Density of states near the Fermi level and mean nearest-neighbour distance for a set of films with (110) faces

Below are the density of states near the Fermi level and mean nearest-neighbour distance of 16 films with (110) faces, all calculated in GPAW 26.7.0 at the PBE level.

| crystal | crystal structure | film | DOS within 0.2 eV of the Fermi level (states/eV per atom) | mean nearest-neighbour distance (Å) |
|---|---|---|---|---|
| Al2Cu(110) | Immm | 9.0 Å | 0.322 | 2.6705 |
| CoN(110) | zinc blende | 6.0 Å | 0.777 | 1.7861 |
| NaTl(110) | CsCl type | 8.1 Å | 0.636 | 3.2826 |
| MnAlNiPd(110) | P4mm | 8.3 Å | 0.470 | 2.4903 |
| Nb3V2(110) | – | 12 Å, V at the surface | 1.369 | 2.6448 |
| NiSi2(110) | fluorite | 11.5 Å | 0.261 | 2.3247 |
| LiAl2Ni(110) | Heusler | 8.3 Å | 0.391 | 2.5236 |
| Ta(110) | bcc | 9.4 Å | 1.330 | 2.7870 |
| Fe3Ni5Ru2(110) | – | 9 Å, Ru at the surface | 1.068 | 2.4936 |
| In(110) | bcc | 8.1 Å | 0.544 | 3.2536 |
| Fe3Co(110) | Fm-3m | 4.0 Å | 0.821 | 2.3868 |
| WMoSi4(110) | Cmme | 3.9 Å | 0.630 | 2.4058 |
| LuInAu2(110) | Heusler | 9.8 Å | 0.530 | 2.9710 |
| AuPt(110) | – | 12 Å, Au at the surface | 0.922 | 2.8211 |
| HfAlRu2(110) | – | 9 Å, Al at the surface | 0.566 | 2.6379 |
| LiGe(110) | I4_1/a | 7.0 Å | 0.322 | 2.6446 |

At the extremes of mean nearest-neighbour distance stand NaTl(110) with 3.2826 Å and CoN(110) with 1.7861 Å. These data show no clear trend of mean nearest-neighbour distance with density of states near the Fermi level.